Calculated distance to the site's neighbours and change in volume per atom of point defects in crystals that contain antimony

This table summarizes calculated values of distance to the site's neighbours and change in volume per atom for 9 point defects in crystals that contain antimony. Each value comes from PET-OMAD-S, as implemented in UPET 0.3.1.

| crystal | crystal structure | defect | mean distance to neighbours (Å) | change in volume (%) |
|---|---|---|---|---|
| GaIn4Sb5 | R3m | 20% Te | 2.93 | 2.57 |
| Ga4SnSb2Te | I-42m | Hg-doped, cell of 32 atoms | 2.76 | 0.94 |
| LiZnSb | P6_3mc | Ga-doped, cell of 24 atoms | 2.79 | 0.85 |
| Al4InSb5 | Imm2 | 25% Ge | 2.69 | 0.80 |
| Ag3Sb | Pmm2 | 16.7% Zn, −0.5% biaxial strain in the (001) plane | 2.98 | 0.18 |
| Al2Ga5Sb7 | Imm2 | Si-doped, cell of 28 atoms | 2.61 | -0.30 |
| Ga6SbAs5 | R3 | 20% Si | 2.39 | -0.49 |
| In5SbAs4 | R3m | 20% Mg | 2.63 | -0.86 |
| Ga3SbAs2 | P3m1 | 5.56% C | 2.06 | -2.34 |

Among these crystals, Ag3Sb with 16.7% Zn has the largest distance to the site's neighbours, at 2.98 Å, while Ga3SbAs2 with 5.56% C has the smallest, at 2.06 Å. In most cases, a crystal with a larger change in volume per atom than another also has a larger distance to the site's neighbours.

Not every pair follows this pattern. Although Hg-doped Ga4SnSb2Te has a larger change in volume per atom than Ag3Sb with 16.7% Zn, 0.94 % versus 0.18 %, its distance to the site's neighbours of 2.76 Å is smaller than that of Ag3Sb with 16.7% Zn, which is 2.98 Å. The 3 crystals that contain arsenic have a mean distance to the site's neighbours of 2.36 Å, compared with 2.79 Å for the rest.